**Crystals that contain cobalt compared by Poisson's ratio, formation energy and Debye temperature**

Below you'll find Poisson's ratio, formation energy and Debye temperature for 10 crystals that contain cobalt. These are calculated values (MACE-MPA-0, run in MACE 0.3.16).

```
crystal   structure  Poisson's ratio  formation energy (eV/atom)  elastic Debye temperature (K)
Co2Ni3Cu         Cm           0.2998                        0.04                            460
Mn2FeCo2     I4/mmm           0.2546                        0.03                            483
FeCo2Ni        Pmm2           0.3229                        0.02                            427
CoPd8        I4/mmm           0.3373                        0.01                            303
Fe3Co2       I4/mmm           0.2865                       −0.05                            529
TaVCo6         Cmmm           0.3007                       −0.11                            446
Mn3GaCo4   I4_1/amd           0.2625                       −0.15                            504
MnCoS2         R-3m           0.3151                       −0.31                            358
CoPtSiGe     Pmn2_1           0.3124                       −0.47                            358
Al5CoNi4       Cmmm           0.3087                       −0.65                            521
```

- At the top end for Debye temperature is Fe3Co2 with 529 K. At the bottom is CoPd8 with 303 K.
- Crystals with a higher Debye temperature mostly have a lower Poisson's ratio, though not in every case.
- One exception is Fe3Co2 compared with Mn2FeCo2: the Debye temperature of Fe3Co2 is higher (529 K against 483 K), but its Poisson's ratio is higher, at 0.2865 against 0.2546.